For 13 crystals that contain oxygen, the minimum optical phonon frequency and volume per atom were calculated with MACE-MPA-0, using MACE, and are collected in the following table. Unlike the other columns, the mean atomic mass follows from the formula and not from the calculations.

```
crystal,structure,mean atomic mass (u),min. optical phonon at Γ (cm⁻¹),volume per atom (Å³)
ScPb2BiO6,P4/mmm,76.43,-114.1,14.9
LiAuO,Fddd,73.30,-144.3,13.2
NbRuPb2O6,P4/mmm,70.44,-96.2,13.5
BaTiPbO4,I4mm,65.20,-112.1,15.3
SrCaPt3O8,R3m,64.69,119.0,14.1
Ba6SiSnO10,I-42m,62.82,-68.4,18.4
La5YO9,R3,61.83,79.1,16.1
LaGa2BiO6,R32,58.33,-124.3,12.2
Ca3SnO,Pm-3m,50.99,111.1,23.1
La2YScO6,Amm2,50.77,81.4,15.3
Sc2ZrPbO6,I-42m,48.43,-258.3,12.9
CdCu3Sn2O8,Imm2,47.75,40.0,12.7
SrTi3O6,R32,32.72,-264.1,11.6
```

A tendency can be seen for the volume per atom to be larger where the minimum optical phonon frequency is higher. This does not hold for SrCaPt3O8 and Ba6SiSnO10. The minimum optical phonon frequency of SrCaPt3O8 is higher (119.0 cm⁻¹ against -68.4 cm⁻¹), but its volume per atom is smaller, at 14.1 Å³ against 18.4 Å³. The tendency is also broken by CdCu3Sn2O8 and ScPb2BiO6. Although a higher minimum optical phonon frequency is found for CdCu3Sn2O8 (40.0 cm⁻¹, compared with -114.1 cm⁻¹ for ScPb2BiO6), its volume per atom, 12.7 Å³, is smaller than the 14.9 Å³ of ScPb2BiO6.

In the phonon table, imaginary frequencies have been written as negative values. When one of these is found, the structure cannot be regarded as stable in its present form.